Elastic constant C44 and shear modulus for a set of crystals that contain cobalt

The table below lists the elastic constant C44 and shear modulus of 13 crystals that contain cobalt, all calculated with MACE-MPA-0 in MACE 0.3.16.

| crystal | C44 (GPa) | shear modulus (GPa) |
|---|---|---|
| CoIrRu (P3m1) | 141.54 | 167.8 |
| MnCo6Pt (Fm-3m) | 132.02 | 97.0 |
| ZnCo3N (Pm-3m) | 82.62 | 88.8 |
| Nb3Co7Mo3 (R3m) | 71.26 | 80.5 |
| AlCoRu (I4mm) | 127.53 | 79.5 |
| Fe2CoPt (P4mm) | 111.06 | 77.7 |
| Ti2MnCo (P4/mmm) | 65.93 | 74.1 |
| Co2Cu2Ru (I4/mmm) | 110.62 | 73.4 |
| CeCo2SiGe (I4mm) | 76.19 | 65.7 |
| Al2CoNi3 (P4mm) | 124.35 | 59.3 |
| ZrCoMoSi2 (I-4m2) | 57.29 | 45.1 |
| MnCo3Ge3Pb (R3) | 35.81 | 36.8 |
| CoBiSO2 (P4mm) | 12.75 | 26.1 |

The highest shear modulus in this table is that of CoIrRu, 167.8 GPa, while the lowest is that of CoBiSO2, 26.1 GPa. The shear modulus and the elastic constant C44 tend to rise together in this table, although not without exception. Compare Nb3Co7Mo3 with Al2CoNi3. Although Nb3Co7Mo3 has the higher shear modulus of the two (80.5 GPa and 59.3 GPa), its elastic constant C44 of 71.26 GPa is lower than the 124.35 GPa of Al2CoNi3.

A calculation like this says nothing about whether all of these crystals can be made. Some exist only on paper.